### Crystals of space group I422: densities

For 11 crystals of space group I422, we calculated the densities with r2SCAN, using the unnamed code. The results are collected in the table below. Keep in mind that the mean atomic mass comes from the formula alone, not from the calculations.

```
crystal    mean atomic mass (u)  density (g/cm³)
PtRhPb4                  187.80           13.546
CuPt4Ir                  172.68           18.814
Ta4BC                    124.44           15.626
In4NiAg                  104.31            8.530
Ga4CuIr                   89.11            9.621
KNaGa2Te4                 88.99            4.775
Al4CuPt                   61.09            6.653
Al4CuIr                   60.62            6.709
BaSrO4                    48.16            5.305
SrCaO4                    31.95            4.212
SrMgO4                    29.32            4.206
```

Of all entries, CuPt4Ir has the highest density (18.814 g/cm³), while SrMgO4 has the lowest (4.206 g/cm³). As a rule, the density tends to be higher where the mean atomic mass is higher. An example that does not fit is KNaGa2Te4, whose mean atomic mass (88.99 u) is higher than that of Al4CuIr (60.62 u), although its density (4.775 g/cm³) is lower than that of Al4CuIr (6.709 g/cm³). Comparing KNaGa2Te4 with Al4CuIr, the heavier atoms belong to KNaGa2Te4, but so does the larger volume per atom (30.9 Å³ against 15.0 Å³). Density is mean atomic mass over volume per atom, and here the volume wins, so KNaGa2Te4 is the less dense of the two.